Computed values of volume per atom, formation energy and density for crystals of four elements

I used VASP with LDA to calculate the volume per atom, formation energy and density of 15 crystals of four elements. The table collects the results. I did not calculate the mean atomic mass. It follows directly from the formula of each crystal.

| crystal | structure | volume per atom (Å³) | mean atomic mass (u) | formation energy (eV/atom) | density (g/cm³) |
|---|---|---|---|---|---|
| Tl2Cu2Se3S | C2 | 23.537 | 100.60 | -0.23 | 7.10 |
| AlIn2SbAs2 | Imm2 | 27.744 | 88.04 | -0.19 | 5.27 |
| Sr4SiIBr3 | P-43m | 40.099 | 82.80 | -1.44 | 3.43 |
| K2PtSeS | Pmmm | 23.910 | 76.86 | -0.99 | 5.34 |
| HfTaNb2N4 | Pmm2 | 10.478 | 75.16 | -1.70 | 11.91 |
| HfSi4Ge6Sn | C222 | 23.142 | 70.44 | 0.17 | 5.05 |
| TiTaCN | P4/mmm | 10.018 | 63.71 | -1.31 | 10.56 |
| RbSrLi2Se4 | I4mm | 22.892 | 62.86 | -1.25 | 4.56 |
| Co4PtRuSi6 | I-42m | 12.915 | 58.37 | -0.41 | 7.50 |
| SrAl2PbO6 | R32 | 10.333 | 44.48 | -2.75 | 7.15 |
| Sr2ZrTiO6 | I4/m | 12.433 | 41.03 | -3.65 | 5.48 |
| CsKCrF6 | F-43m | 15.985 | 37.55 | -2.91 | 3.90 |
| Li3Zn2SbO6 | C2/m | 9.278 | 30.78 | -2.03 | 5.51 |
| YScAl2N4 | P4mm | 10.683 | 30.48 | -1.70 | 4.74 |
| Al5GaPN5 | P3m1 | 11.565 | 25.47 | -1.31 | 3.66 |

As a rule, the volume per atom and the mean atomic mass rise together in this table, though not in every case. I note CsKCrF6 and HfTaNb2N4 as one departure from the rule. The volume per atom of CsKCrF6 (15.985 Å³) is larger than that of HfTaNb2N4 (10.478 Å³), and still its mean atomic mass, 37.55 u, is lower than 75.16 u.

Not all of the crystals here are known to be makeable, and calculations of this kind do not decide it. Some exist only on paper.